**Calculated elastic constant C13, volume per atom and elastic constant C11 for crystals that contain nickel**

We used UPET with PET-OMAD-S to calculate the elastic constant C13, volume per atom and elastic constant C11 of 8 crystals that contain nickel. The table shows what came out.

```
crystal    structure  C13 (GPa)  volume per atom (Å³)  C11 (GPa)
Ni3Pb2O2        R-3m         39                  15.5      129.8
Ni2BrN         P-4m2         69                  14.6       44.6
Al3Ni          P-6m2         72                  14.2      151.2
TaNbNi2       P4/mmm        160                  13.9      286.3
Al3NiIrRu       P4mm        126                  12.8      305.5
NbNi3         I4/mmm        156                  11.9      305.6
ZnNi          P4/mmm        138                  11.5      252.7
Co2NiSi3      P4/mmm        213                  10.6      219.1
```

The highest elastic constant C13 we found belongs to Co2NiSi3, at 213 GPa. The lowest belongs to Ni3Pb2O2, at 39 GPa. When we compare the volume per atom with the elastic constant C13, we see that a larger volume per atom usually comes with a lower elastic constant C13. TaNbNi2 and ZnNi depart from this pattern. The volume per atom is larger for TaNbNi2 (13.9 Å³) than for ZnNi (11.5 Å³), yet the elastic constant C13 of TaNbNi2, at 160 GPa, is higher than the 138 GPa found for ZnNi.